**Crystals that contain selenium: minimum optical phonon frequency, minimum direct gap, maximum zone-centre phonon frequency without LO shift and mean nearest-neighbour distance**

For this exercise, 7 crystals that contain selenium were calculated with PBE in GPAW, and the table gives their minimum optical phonon frequency, minimum direct gap, maximum zone-centre phonon frequency without LO shift and mean nearest-neighbour distance.

| crystal | min. optical phonon at Γ (cm⁻¹) | minimum direct gap (eV) | max. phonon at Γ, no LO shift (cm⁻¹) | mean nearest-neighbour distance (Å) |
|---|---|---|---|---|
| GePb3Se4 (P4/mmm) | -118.8 | 0.2 | 152.14 | 2.96 |
| Mg2Zn2TeSe3 (Fmm2) | 63.8 | 1.6 | 285.72 | 2.55 |
| CsReSe4 (I4_1/amd) | -25.1 | 0.7 | 325.25 | 2.57 |
| SnSe2 (I-42d) | 34.5 | 1.3 | 231.45 | 2.57 |
| ZnCd3Te2Se2 (P3m1) | 24.5 | 0.3 | 185.49 | 2.68 |
| GeSeS (Cc) | 58.5 | 2.0 | 368.44 | 2.31 |
| Cd3Te2Se (P6_3mc) | 18.7 | 0.3 | 180.93 | 2.77 |

Crystals with a larger mean nearest-neighbour distance mostly have a smaller minimum direct gap. The mean nearest-neighbour distance is 2.55 Å for Mg2Zn2TeSe3 and 2.57 Å for CsReSe4, nearly the same. The minimum direct gap, however, is 1.6 eV for the first and 0.7 eV for the second. Look at the phonon frequencies listed in the table. Any value printed with a minus sign is really an imaginary frequency, and its presence means the structure is not stable in the form given.